# Point defects in crystals that contain tin: maximum gap near the Fermi level and maximum atomic spin moment

For 11 point defects in crystals that contain tin, the maximum gap near the Fermi level and maximum atomic spin moment below were computed with PBEsol using SIESTA. Each structure was first relaxed with PBE.

\begin{tabular}{lrrrr}
\hline
crystal & crystal structure & defect & max. gap near the Fermi level (eV) & max. spin moment of an atom (μB) \\
\hline
Mg2SiSnN4 & I-4 & Ga-doped, cell of 32 atoms & 2.205 & 0.10 \\
GeSnSe4 & I-4 & In-doped, cell of 30 atoms & 1.292 & 0.12 \\
MgZnSn2O6 & R3 & Al-doped, cell of 40 atoms & 1.851 & 0.16 \\
Mg2GeSnO6 & R3 & Sb-doped, cell of 40 atoms & 2.075 & 0.23 \\
HfSiGe2Sn4O16 & Fmmm & Sn vacancy (site 2 of 2), cell of 23 atoms & 1.113 & 0.48 \\
SnF2 & P4\_12\_12 & Ga-doped, cell of 24 atoms & 1.309 & 0.56 \\
SiSn3O8 & Cmmm & Sn vacancy (site 2 of 2), cell of 23 atoms & 0.940 & 0.57 \\
MgCdSn2O6 & R3 & Cu-doped, cell of 40 atoms & 0.499 & 0.59 \\
SnO2 & P4\_2/mnm & Sn vacancy, +3\% biaxial strain in the (001) plane, cell of 23 atoms & 0.570 & 0.60 \\
ZnSnO3 & R32 & N-doped, cell of 40 atoms & 0.409 & 0.70 \\
SnSiO4 & C222\_1 & P-doped, cell of 24 atoms & 1.153 & 0.77 \\
\hline
\end{tabular}

Where the maximum atomic spin moment is larger, the maximum gap near the Fermi level tends to be smaller. Compare P-doped SnSiO4 and Cu-doped MgCdSn2O6: the maximum atomic spin moment is 0.77 μB against 0.59 μB, so larger for P-doped SnSiO4, but the maximum gap near the Fermi level of P-doped SnSiO4, 1.153 eV, is larger than the 0.499 eV of Cu-doped MgCdSn2O6. For the 4 crystals that contain magnesium, the maximum atomic spin moment averages 0.27 μB. For the others it averages 0.54 μB.